Below are 7 crystals of space group R32. For each one, the table shows the density of states near the Fermi level, formation energy, mean nearest-neighbour distance and density that come out of our PBEsol calculations in VASP.

| crystal | DOS within 0.2 eV of the Fermi level (states/eV per atom) | formation energy (eV/atom) | mean nearest-neighbour distance (Å) | density (g/cm³) |
|---|---|---|---|---|
| InCu5 | 0.29 | 0.0254 | 2.5858 | 9.29 |
| Pb5Bi | 0.50 | -0.0087 | 3.4662 | 11.49 |
| VAlO3 | 0.50 | -2.6927 | 1.9149 | 4.54 |
| V2In3As3 | 0.51 | 0.1802 | 2.6395 | 7.26 |
| V2Al3As3 | 0.55 | -0.0552 | 2.5432 | 5.53 |
| V2Ga3As3 | 0.62 | -0.0368 | 2.5651 | 6.94 |
| Nb3P2C | 0.68 | -0.6238 | 2.4133 | 6.86 |

If we scan the mean nearest-neighbour distance column, Pb5Bi comes out on top and VAlO3 ends up at the bottom. Density and mean nearest-neighbour distance tend to move together here: a higher density usually comes with a larger mean nearest-neighbour distance. Take InCu5 and V2In3As3. The density of InCu5 is higher, 9.29 g/cm³ against 7.26 g/cm³, but its mean nearest-neighbour distance, 2.5858 Å, is smaller than that of V2In3As3, 2.6395 Å. In the series V2Al3As3 2.5432 Å, V2Ga3As3 2.5651 Å, V2In3As3 2.6395 Å, one element moves down its group, and the mean nearest-neighbour distance climbs at every step.